Calculations with HSE06@PBE in GPAW give the electron affinity, ionisation energy and minimum direct gap of the 10 films with (11-20) faces shown in the table. The crystal structures were relaxed beforehand with LDA.

```
crystal          crystal structure    film  electron affinity (eV)  ionisation energy (eV)  minimum direct gap (eV)
In3AsP2(11-20)                P3m1   6.2 Å                    4.43                   5.457                      1.4
GaBSbAs(11-20)                 R3m   7.6 Å                    3.95                   5.099                      1.6
MgGeO3(11-20)                  R-3   4.9 Å                    3.68                   8.161                      4.6
MgHgS2(11-20)                  R3m   6.1 Å                    3.66                   6.470                      2.8
Zn2TeSe(11-20)                P3m1   8.2 Å                    3.10                   5.989                      2.9
MgZnSe2(11-20)                 R3m   4.0 Å                    2.99                   6.741                      3.7
Li3Sb(11-20)              P6_3/mmc   4.6 Å                    2.38                   3.744                      1.4
BaCa2Sb2(11-20)              P-3m1  10.2 Å                    2.21                   4.072                      2.0
K2ICl(11-20)                  R-3m   4.5 Å                    1.39                   6.277                      4.9
RbLiO(11-20)              P6_3/mmc   6.8 Å                    0.90                   3.156                      2.3
```

At one end of the ionisation energy range stands MgGeO3(11-20) with 8.161 eV. At the other end stands RbLiO(11-20) with 3.156 eV. A higher ionisation energy mostly goes with a larger minimum direct gap in this table. An exception: In3AsP2(11-20) has a higher ionisation energy than RbLiO(11-20) (5.457 eV and 3.156 eV), but the minimum direct gap of In3AsP2(11-20), 1.4 eV, is smaller than that of RbLiO(11-20), 2.3 eV.